**Volume per atom and density of crystals that contain magnesium**

For 10 crystals that contain magnesium, the table gives the volume per atom and density, as calculated with PBE in VASP. The mean atomic mass is not a calculated result. It follows from the formula.

```
crystal,structure,mean atomic mass (u),volume per atom (Å³),density (g/cm³)
Mg5O,P-3m1,23,18.22,2.1
Mg2Cl3,R-3m,31,22.85,2.3
Mg4Se,P-3m1,35,24.28,2.4
Mg5CdS6,P2,36,18.44,3.2
MgO3,Im-3m,18,9.11,3.3
Mg3CdS2,P-3m1,42,20.36,3.4
Mg5Re,P4/mmm,51,25.00,3.4
Mg3Cd2Te5,I-4m2,94,35.17,4.4
MgZn2O3,R-3m,34,11.73,4.8
MgCd3Se4,P-3m1,85,23.71,5.9
```

The volume per atom is largest for Mg3Cd2Te5 (35.17 Å³) and smallest for MgO3 (9.11 Å³). In most cases, the crystal with the higher mean atomic mass also has the larger volume per atom.

Mg5CdS6 and Mg2Cl3 go against this. Mg5CdS6 has the higher mean atomic mass (36 u against 31 u), yet its volume per atom is smaller: 18.44 Å³ against 22.85 Å³. Of the crystals, 3 contain oxygen. Their mean volume per atom is 13.02 Å³, against 24.26 Å³ for the others.